### Surface energy and mean nearest-neighbour distance of films with (001) faces

What follows are the calculated surface energy and mean nearest-neighbour distance of 8 films with (001) faces. The method was MACE-MPA-0, and the program was MACE 0.3.16.

<table>
<tr><th>crystal</th><th>crystal structure</th><th>film</th><th>surface energy (J/m²)</th><th>mean nearest-neighbour distance (Å)</th></tr>
<tr><td>CeO2(001)</td><td>I4_1/amd</td><td>5.9 Å</td><td>0.718</td><td>2.226</td></tr>
<tr><td>Co(001)</td><td>fcc</td><td>8.7 Å</td><td>2.625</td><td>2.432</td></tr>
<tr><td>LaScO3(001)</td><td>Pnma</td><td>11.4 Å</td><td>1.103</td><td>2.132</td></tr>
<tr><td>FeCo(001)</td><td>Imma</td><td>4.0 Å</td><td>2.169</td><td>2.386</td></tr>
<tr><td>Ni3Sn2Sb2(001)</td><td>C2/m</td><td>5.1 Å</td><td>0.621</td><td>2.569</td></tr>
<tr><td>HfO2(001)</td><td>rutile</td><td>11.2 Å</td><td>1.945</td><td>2.022</td></tr>
<tr><td>HfTiO4(001)</td><td>C2/m</td><td>12.9 Å</td><td>0.409</td><td>1.914</td></tr>
<tr><td>Al2Cu(001)</td><td>P2/m</td><td>6.5 Å</td><td>0.895</td><td>2.652</td></tr>
</table>

In this table, the mean nearest-neighbour distance and the surface energy show no clear relation. Al2Cu(001) has the largest mean nearest-neighbour distance in the table. The smallest belongs to HfTiO4(001).